### Formation energy and volume per atom across crystals of four elements

Below are 13 crystals of four elements. For each, formation energy and volume per atom were computed with LDA in GPAW.

```
crystal      structure  formation energy (eV/atom)  volume per atom (Å³)
LuMgScO4          I4mm                       -3.27                 10.69
Sr2TiSnO6         I4/m                       -3.07                 12.11
Si2GeSnO8         Immm                       -2.46                  9.09
ZrTiGe2O6        Fm-3m                       -2.33                 12.07
V2MnInO8          C2/m                       -2.29                 12.06
BaSrCuO3          Imm2                       -2.28                 15.08
Ti3Mo3C2N4        P3m1                       -1.06                  9.66
HfSnSe3S          P3m1                       -0.87                 23.21
Mg4NiAg3Sb4      P-43m                       -0.33                 20.58
GeBi2Te3Se        Imm2                       -0.09                 30.67
VGaAg2Te4          I-4                       -0.07                 28.37
GeSb2Te2Se2      I-4m2                       -0.06                 26.75
CaScGaC2         P-4m2                        0.74                 15.84
```

The largest volume per atom belongs to GeBi2Te3Se (30.67 Å³), and the smallest volume per atom to Si2GeSnO8 (9.09 Å³). Formation energy and volume per atom go together, as a rule. A higher formation energy mostly comes with a larger volume per atom. Ti3Mo3C2N4 breaks the tendency. With -1.06 eV/atom, its formation energy is higher than the -3.07 eV/atom of Sr2TiSnO6. Its volume per atom of 9.66 Å³ is smaller than the 12.11 Å³ of Sr2TiSnO6. Averaged over the 3 crystals that contain tellurium, the volume per atom is 28.60 Å³. Over all other crystals it is 14.04 Å³.